### Young's modulus and elastic constant C33 for a set of crystals of three elements

Listed are 10 crystals of three elements and their Young's modulus and elastic constant C33. The calculations used PET-OMat-S and were carried out in UPET.

| crystal | Young's modulus (GPa) | C33 (GPa) |
|---|---|---|
| Fe5GeB2 (I4/mcm) | 239 | 208 |
| TaAl10Re (P312) | 215 | 244 |
| Ti4SiGe (P-6m2) | 188 | 293 |
| HfTiC (R3m) | 165 | 216 |
| NiRuSi4 (P4/mmm) | 124 | 207 |
| Al4As3P (P3m1) | 103 | 145 |
| Zn8Se3S5 (P3m1) | 80 | 122 |
| InB6Sb7 (R3m) | 50 | 84 |
| Cd5TeSe4 (I-4m2) | 41 | 54 |
| NaAuSe (P4/nmm) | 25 | 56 |

Fe5GeB2 has the highest Young's modulus in the table, 239 GPa. The lowest Young's modulus belongs to NaAuSe, at 25 GPa. There is a broad trend in the table. A higher Young's modulus tends to go with a higher elastic constant C33, though not in every case. Fe5GeB2 and Ti4SiGe go against this. Although Fe5GeB2 has the higher Young's modulus of the two (239 GPa and 188 GPa), its elastic constant C33 of 208 GPa is lower than the 293 GPa of Ti4SiGe. Crystals that contain selenium, 3 in all, average 49 GPa in Young's modulus, against 155 GPa for the rest.